Point defects in crystals that contain selenium: outward shift of the neighbours, defect formation energy and maximum gap near the Fermi level

Calculated outward shift of the neighbours, defect formation energy and maximum gap near the Fermi level for 6 point defects in crystals that contain selenium. Method PBE+D3(BJ), program VASP 6.6.1.

| crystal | crystal structure | defect | mean outward shift of neighbours (Å) | defect formation energy (eV) | max. gap near the Fermi level (eV) |
|---|---|---|---|---|---|
| WMoSeS3 | P3m1 | S vacancy (site 3 of 6), cell of 35 atoms | -0.03 | 3.528 | 0.3 |
| W4Se3S5 | Cm | Se-on-S antisite (site 5 of 5), cell of 24 atoms | 0.02 | 0.648 | 0.8 |
| WMoSe2S2 | Cm | W-on-Mo antisite (next to 5 S and 1 Se), cell of 24 atoms | 0.00 | 0.199 | 0.7 |
| SnSeS | P3m1 | S-on-Se antisite (site 2 of 2), cell of 24 atoms | -0.02 | -0.256 | 0.5 |
| Ga4Se3S | P3m1 | Se vacancy (site 3 of 3), cell of 31 atoms | -0.22 | 2.775 | 0.3 |
| In4TeSe2S | P3m1 | S-on-Te antisite, cell of 32 atoms | -0.08 | -0.795 | 0.3 |

Where the outward shift of the neighbours is larger, the maximum gap near the Fermi level is mostly larger too. 3 crystals contain tungsten. Their mean outward shift of the neighbours is 0.00 Å, against -0.11 Å for the rest.

Reference for the defect energies is the pure elements, with which atoms are exchanged. All defects are neutral.